We calculate the basal-plane lattice thermal conductivity at 300 K and lattice parameter c of 9 crystals of space group I-42d that contain sulfur with r2SCAN, using the unnamed plane-wave code, and collect the values in the table below.

| crystal | basal-plane lattice thermal conductivity at 300 K (W/(m K)) | c (Å) |
|---|---|---|
| Cd2SeS | 8.3 | 11.9984 |
| MgHgS2 | 1.3 | 11.6382 |
| Mg2SeS | 13.7 | 11.5877 |
| MgCdS2 | 8.1 | 11.5422 |
| CuInS2 | 8.9 | 11.1321 |
| CdZnS2 | 11.1 | 11.1164 |
| Zn2SeS | 17.5 | 11.0445 |
| MgZnS2 | 14.3 | 11.0077 |
| ZnBeS2 | 20.0 | 10.1262 |

The basal-plane lattice thermal conductivity at 300 K is highest for ZnBeS2, at 20.0 W/(m K), and lowest for MgHgS2, at 1.3 W/(m K). Where the lattice parameter c is larger, the basal-plane lattice thermal conductivity at 300 K is mostly lower.

The tendency does not hold for Mg2SeS and CuInS2. With 11.5877 Å against 11.1321 Å, Mg2SeS has the larger lattice parameter c, yet its basal-plane lattice thermal conductivity at 300 K is higher: 13.7 W/(m K) against 8.9 W/(m K). The series MgZnS2 14.3 W/(m K), MgCdS2 8.1 W/(m K), MgHgS2 1.3 W/(m K) replaces one element by the next one down its group, and the basal-plane lattice thermal conductivity at 300 K decreases at every step. With 11.6382 Å and 11.5877 Å, the lattice parameter c of MgHgS2 and Mg2SeS is almost equal, while the basal-plane lattice thermal conductivity at 300 K is 1.3 W/(m K) for MgHgS2 and 13.7 W/(m K) for Mg2SeS.